In this example, 9 films with (001) faces are compared. Their minimum direct gap, electron affinity and ionisation energy were calculated with r2SCAN, using VASP.

```
crystal      crystal structure                    film  minimum direct gap (eV)  electron affinity (eV)  ionisation energy (eV)
AgReO4(001)             I4_1/a                  11.6 Å                     2.36                    5.14                     7.3
SnO2(001)                Fd-3m                   6.7 Å                     1.64                    4.88                     6.5
MoPbO4(001)             I4_1/a                   9.0 Å                     3.00                    4.36                     7.2
Si(001)                   Ia-3         6.7 Å, H-capped                     1.43                    3.49                     4.5
SrH2(001)                 Pnma                  18.0 Å                     3.71                    1.01                     4.6
PbF2(001)             P4_12_12                  12.1 Å                     4.84                    2.04                     6.7
PbO2(001)               rutile                   5.1 Å                     0.75                    6.09                     6.6
GaAlN2(001)                  –  8 Å, Ga at the surface                     3.28                    3.03                     4.2
SrS(001)             rock salt                  17.9 Å                     2.90                    1.85                     4.8
```

As a rule, crystals with a larger electron affinity are seen to have a smaller minimum direct gap, although there are exceptions. An exception to this tendency is formed by AgReO4(001) and Si(001). The electron affinity of AgReO4(001) is larger (5.14 eV against 3.49 eV), yet its minimum direct gap (2.36 eV) is larger than that of Si(001) (1.43 eV). For the 4 crystals that contain oxygen, the minimum direct gap averages 1.94 eV. The remaining crystals average 3.23 eV. Of all crystals in the table, PbF2(001) has the largest minimum direct gap, 4.84 eV, while PbO2(001) has the smallest minimum direct gap, 0.75 eV.